Maximum shift of a host atom and defect formation energy of point defects in crystals that contain phosphorus

The following table holds calculated maximum shift of a host atom and defect formation energy for 15 point defects in crystals that contain phosphorus. UPET was used with PET-OMat-S for all of them.

```
crystal	crystal structure	defect	max. shift of a host atom (Å)	defect formation energy (eV)
Au2PbP2	Cmcm	P vacancy, cell of 29 atoms	1.82	1.7
AlP	wurtzite	P interstitial, cell of 37 atoms	1.21	4.3
AlGaInP3	P3m1	P vacancy (next to 3 Al and 1 Ga), cell of 23 atoms	0.42	3.6
GaIn2P3	Imm2	P vacancy (next to 2 Ga and 2 In), cell of 29 atoms	0.41	2.4
Ga2PN	P3m1	P vacancy (site 2 of 3), cell of 35 atoms	0.35	1.2
In2AsP	R3m	In interstitial, cell of 29 atoms	0.29	2.5
GaIn3As3P	R3m	In-on-P antisite, cell of 32 atoms	0.22	1.5
SrPt3P	P4/nmm	Sr vacancy, cell of 29 atoms	0.18	3.7
Al4As3P	Pmm2	As-on-Al antisite (next to 2 As and 2 P), cell of 32 atoms	0.18	2.3
Al2AsP	Pmn2_1	Al vacancy (next to 3 As and 1 P), cell of 31 atoms	0.15	4.4
InP	zinc blende	In interstitial, cell of 33 atoms	0.14	3.3
GaAlP2	Pmn2_1	Al interstitial, cell of 33 atoms	0.12	3.3
GaP	R-3m	Ga-on-P antisite, cell of 28 atoms	0.09	1.0
Ga3AsP2	P-4m2	Ga vacancy (site 3 of 4), cell of 23 atoms	0.09	4.1
Al5AsP4	Imm2	P-on-Al antisite (next to 2 As and 2 P), cell of 30 atoms	0.06	2.7
```

The Al vacancy in Al2AsP has the highest defect formation energy, with 4.4 eV. The Ga-on-P antisite in GaP has the lowest, with 1.0 eV. In this table the maximum shift of a host atom and the defect formation energy show no clear relation. Split the table into two groups. The 6 crystals that contain aluminium have a mean defect formation energy of 3.4 eV. The rest have a mean of 2.4 eV.

All defects here carry no charge. The atoms that are added or removed are exchanged with the pure elements.